The table lists maximum gap near the Fermi level and distance to the site's neighbours for 7 point defects in crystals that contain nitrogen, calculated with r2SCAN in VASP.

```
crystal    crystal structure                      defect  max. gap near the Fermi level (eV)  mean distance to neighbours (Å)
Al2InN3                 P3m1                      25% Sn                                1.55                             2.09
GeSnN2                  Ima2  In-doped, cell of 32 atoms                                0.56                             2.31
B3PN2                 Cmc2_1                    5.56% Si                                1.83                             1.81
Y2Sc3N5                 Immm   C-doped, cell of 30 atoms                                0.26                             2.35
Sc3InN4                Pm-3m                     6.25% C                                0.81                             2.29
YSc4InN6                  Cm  Sn-doped, cell of 24 atoms                                1.28                             2.27
AlGaIn2N4                I-4  Hg-doped, cell of 32 atoms                                0.82                             2.25
```

There is a tendency for the distance to the site's neighbours to be smaller in crystals whose maximum gap near the Fermi level is larger. An exception appears with Sn-doped YSc4InN6 (maximum gap near the Fermi level 1.28 eV, distance to the site's neighbours 2.27 Å) and Hg-doped AlGaIn2N4 (maximum gap near the Fermi level 0.82 eV, distance to the site's neighbours 2.25 Å): the crystal with the larger maximum gap near the Fermi level, Sn-doped YSc4InN6, has the larger distance to the site's neighbours. Of the crystals in the table, 3 contain scandium. Their mean distance to the site's neighbours is 2.30 Å, and that of the others is 2.12 Å. The distance to the site's neighbours ranges from 1.81 Å for B3PN2 with 5.56% Si up to 2.35 Å for C-doped Y2Sc3N5.